Using VASP with PBE, the density and volume per atom were calculated for 14 crystals that contain rubidium, and the results are collected in the table below. The mean atomic mass does not come from the calculations, since it is fixed by the chemical formula.

\begin{tabular}{lrrr}
\hline
crystal & mean atomic mass (u) & density (g/cm³) & volume per atom (Å³) \\
\hline
RbSr (P6/mmm) & 86.54 & 2.0 & 71.05 \\
Rb2Cd (P4/nmm) & 94.45 & 2.7 & 59.05 \\
Rb4SrSn (F-43m) & 91.37 & 2.6 & 57.83 \\
Rb2Si (rutile) & 66.34 & 2.1 & 53.66 \\
Rb3TaTe3 (Pm-3m) & 117.16 & 3.6 & 53.54 \\
Rb2Pt (P1) & 122.01 & 4.1 & 49.75 \\
Rb4ZnSb2 (P4/mmm) & 92.97 & 3.2 & 48.15 \\
Rb4O (Pm-3m) & 71.57 & 2.5 & 46.90 \\
RbBr (NiAs type) & 82.69 & 3.2 & 43.35 \\
Rb5AlO4 (P-43m) & 51.83 & 2.6 & 33.39 \\
RbGe2Sb3 (P6/mmm) & 99.33 & 5.4 & 30.71 \\
Rb2N3Cl (P6/mmm) & 41.40 & 3.6 & 18.90 \\
RbDyH4 (Cmmm) & 42.00 & 4.0 & 17.33 \\
RbHgH3 (cubic perovskite) & 57.82 & 6.5 & 14.85 \\
\hline
\end{tabular}

The density ranges from 2.0 g/cm³ for RbSr up to 6.5 g/cm³ for RbHgH3. As a rough trend, the density is lower for crystals whose volume per atom is larger. Rb3TaTe3 departs from this tendency: its volume per atom is larger than that of Rb5AlO4 (53.54 Å³ against 33.39 Å³), yet its density is higher (3.6 g/cm³ against 2.6 g/cm³). The larger volume per atom of Rb3TaTe3 would on its own lower the density, but its atoms are heavier on average, at 117.16 u against 51.83 u for Rb5AlO4. As density is the mean atomic mass divided by the volume per atom, this is why Rb3TaTe3 ends up the denser of the two.